Below are mean nearest-neighbour distance, maximum zone-centre phonon frequency without LO shift and density of 9 crystals that contain gold. None of the values is measured. They were computed in MACE with MACE-MPA-0.

| crystal | structure | mean nearest-neighbour distance (Å) | max. phonon at Γ, no LO shift (cm⁻¹) | density (g/cm³) |
|---|---|---|---|---|
| GaAuTeSe | P4/mmm | 2.8468 | 134.95 | 8.457 |
| NiAuO2 | R-3m | 2.0106 | 493.76 | 10.040 |
| LiAuO | Fddd | 2.0514 | 479.94 | 9.241 |
| Ni2AuSb | Heusler | 2.6976 | 137.80 | 11.980 |
| Nb3Au4 | I4/mmm | 2.8630 | 161.26 | 14.119 |
| Zr2AuRhSn2 | R3m | 2.7342 | 189.16 | 8.950 |
| Au2GeP2 | Cmcm | 2.3510 | 492.75 | 8.721 |
| Au4SO | P-43m | 2.1376 | 387.24 | 11.084 |
| RbAu3O2 | P-3m1 | 2.3639 | 466.37 | 7.051 |

The highest maximum zone-centre phonon frequency without LO shift belongs to NiAuO2, at 493.76 cm⁻¹. The lowest belongs to GaAuTeSe, at 134.95 cm⁻¹. The trend is negative. A larger mean nearest-neighbour distance usually comes with a lower maximum zone-centre phonon frequency without LO shift. Compare Nb3Au4 with GaAuTeSe. The mean nearest-neighbour distance of Nb3Au4 is larger, at 2.8630 Å against 2.8468 Å. The maximum zone-centre phonon frequency without LO shift of Nb3Au4 is higher, at 161.26 cm⁻¹ against 134.95 cm⁻¹. This breaks the trend. Split the table by whether the crystals contain oxygen. The 4 that do average 456.83 cm⁻¹ in maximum zone-centre phonon frequency without LO shift. The rest average 223.18 cm⁻¹.